**Sheets that contain sulfur, calculated ionisation energy, electron affinity and minimum direct gap**

For 11 sheets that contain sulfur, we calculated the ionisation energy, electron affinity and minimum direct gap with HSE06, using VASP. The results are collected in the table below. The geometries used here come from an earlier relaxation with PBE+D3(BJ).

| crystal | form | ionisation energy (eV) | electron affinity (eV) | minimum direct gap (eV) |
|---|---|---|---|---|
| SiS2 | 3 layers | 7.177 | 2.994 | 4.317 |
| ZnCdP2S6 | single layer | 6.831 | 3.467 | 3.722 |
| As2S3 | single layer | 6.394 | 3.481 | 3.179 |
| GaS | 3 layers | 6.330 | 3.720 | 2.949 |
| Pt3SnS8 | single layer | 6.864 | 4.545 | 2.614 |
| ZrS2 | single layer | 6.959 | 5.042 | 2.605 |
| InS | 2 layers | 6.608 | 4.304 | 2.339 |
| Al2Cu2Bi2S3Cl8 | single layer | 6.970 | 4.638 | 2.332 |
| GaInSeS | single layer | 6.388 | 4.110 | 2.278 |
| ZrSnS4 | 2 layers | 7.179 | 6.149 | 1.789 |
| Sn2Se3S | 2 layers | 6.561 | 5.186 | 1.517 |

The largest electron affinity belongs to ZrSnS4, at 6.149 eV. The smallest belongs to SiS2, at 2.994 eV. As a rule, the minimum direct gap tends to be smaller where the electron affinity is larger. An example that does not fit is ZrS2, whose electron affinity (5.042 eV) is larger than that of GaInSeS (4.110 eV), although its minimum direct gap (2.605 eV) is larger than that of GaInSeS (2.278 eV).